# Calculated band gaps for crystals that contain selenium

The workflow computed band gaps for 13 crystals that contain selenium. It used r2SCAN+rVV10 as the method and the unnamed code as the program. The results are collected in the following table. PBE was used for an earlier relaxation of the crystal structures. Mean atomic masses are taken from the chemical formulas. They are not outputs of the calculations.

| crystal | band gap (eV) | mean atomic mass (u) |
|---|---|---|
| Pb4Te2SeS (Pmm2) | 0.686 | 149 |
| Pb4Te2SeS (C2) | 0.819 | 149 |
| Pb4Te2SeS (Pmmm) | 0.381 | 149 |
| Pb5Se3S2 (C2/m) | 0.685 | 134 |
| Au2BiSbSe4 (Cc) | 1.009 | 130 |
| Sn4PbTe4Se (I4mm) | 0.248 | 127 |
| MnHgSe2 (Cm) | 0.439 | 103 |
| Se7S (I4/mmm) | 0.000 | 73 |
| VMnB2Se6 (R-3) | 0.000 | 60 |
| Ge4SeS3 (Pm) | 0.393 | 58 |
| Ge4SeS3 (Cm) | 0.396 | 58 |
| SeS (P4/mmm) | 0.000 | 56 |
| Se3S5 (I4/mmm) | 0.000 | 50 |

As a rule, the band gap is larger in crystals whose mean atomic mass is higher. Pb4Te2SeS (Pmmm) and Au2BiSbSe4 are an example of an exception. Although the mean atomic mass of Pb4Te2SeS (Pmmm) is higher, at 149 u against 130 u, its band gap is smaller, at 0.381 eV against 1.009 eV. The comparison of Sn4PbTe4Se with Ge4SeS3 (Cm) gives another exception. Sn4PbTe4Se reaches the higher mean atomic mass of the two, with 127 u for Sn4PbTe4Se and 58 u for Ge4SeS3 (Cm). For band gap, the value of Sn4PbTe4Se is smaller, with 0.248 eV for Sn4PbTe4Se and 0.396 eV for Ge4SeS3 (Cm).